**Table of electron mean free path at 300 K and density of states near the Fermi level for crystals of two elements**

In this exercise we look at 17 crystals of two elements. Their electron mean free path at 300 K and density of states near the Fermi level were calculated with PBEsol, using the unnamed plane-wave code, and are listed in the table.

| crystal | structure | electron mean free path at 300 K (nm) | DOS within 0.2 eV of the Fermi level (states/eV per atom) |
|---|---|---|---|
| HfSi2 | Fddd | 12.1 | 0.30 |
| MgSc | CsCl type | 4.2 | 1.24 |
| Li5Sn2 | R-3m | 15.0 | 0.17 |
| SrPd5 | P6/mmm | 6.6 | 0.90 |
| Nb3Sb | Pm-3n | 5.9 | 0.59 |
| Al4Cu | I4/m | 14.1 | 0.36 |
| TaMo7 | P4/mmm | 14.1 | 0.53 |
| TiW3 | Cmmm | 10.3 | 0.77 |
| V7Pt | Im-3m | 7.3 | 0.92 |
| TaPt3 | Cu3Au type | 1.7 | 1.26 |
| Ir3Mo | P-6m2 | 5.6 | 0.84 |
| OsB2 | P6_3/mmc | 4.0 | 0.33 |
| TiAl | WC type | 2.1 | 1.25 |
| TiMo | Cmmm | 3.7 | 1.14 |
| Pt2Rh | I4/mmm | 4.5 | 1.88 |
| NbAu3 | P4/mmm | 8.9 | 0.55 |
| Ag2Pt | CdI2 type | 36.3 | 0.35 |

At the top of the range of electron mean free path at 300 K is Ag2Pt with 36.3 nm. At the bottom is TaPt3 with 1.7 nm. On the whole, the electron mean free path at 300 K is shorter where the density of states near the Fermi level is higher. Compare TiW3 with OsB2. The density of states near the Fermi level of TiW3 is higher (0.77 states/eV per atom against 0.33 states/eV per atom), while its electron mean free path at 300 K is longer (10.3 nm against 4.0 nm).